Computed elastic constant C13, shear modulus, elastic constant C33 and minimum optical phonon frequency of crystals that contain germanium

This table gives the elastic constant C13, shear modulus, elastic constant C33 and minimum optical phonon frequency of 10 crystals that contain germanium. The values come from rVV10 calculations run in the unnamed code.

| crystal | C13 (GPa) | shear modulus (GPa) | C33 (GPa) | min. optical phonon at Γ (cm⁻¹) |
|---|---|---|---|---|
| GeBi2Sb2Te7 (P-3m1) | 25 | 22.09 | 46.79 | −25.9 |
| GeSb2Te4 (R-3m) | 24 | 22.81 | 45.64 | −28.8 |
| Sc2GeSb2Te7 (P3m1) | 23 | 22.15 | 56.41 | 18.4 |
| GeBi2Te2S2 (R3m) | 21 | 17.92 | 39.44 | 36.4 |
| ScGeSb3S7 (P3m1) | 21 | 22.93 | 49.54 | 10.8 |
| Cr2SiGeTe6 (R3) | 15 | 17.37 | 32.27 | 73.0 |
| InGeTe3 (R-3) | 14 | 12.71 | 32.42 | 27.4 |
| CdGe2Br6 (P-3m1) | 13 | 9.72 | 27.66 | 17.6 |
| MgGe2Br6 (P-3m1) | 11 | 9.91 | 27.94 | 17.0 |
| Cu2GeCl6 (R-3) | 7 | 10.25 | 32.80 | 54.5 |

ScGeSb3S7 has the highest shear modulus, with 22.93 GPa. CdGe2Br6 has the lowest, with 9.72 GPa. A higher elastic constant C33 tends to go with a higher shear modulus. The rule does not hold for every pair. Against the trend, the shear modulus of Cu2GeCl6 is lower than that of Cr2SiGeTe6, at 10.25 GPa against 17.37 GPa. This holds although the elastic constant C33 of Cu2GeCl6 is higher, at 32.80 GPa against 32.27 GPa. Imaginary phonon frequencies are listed here as negative values. Where one occurs, the structure is not stable in this form.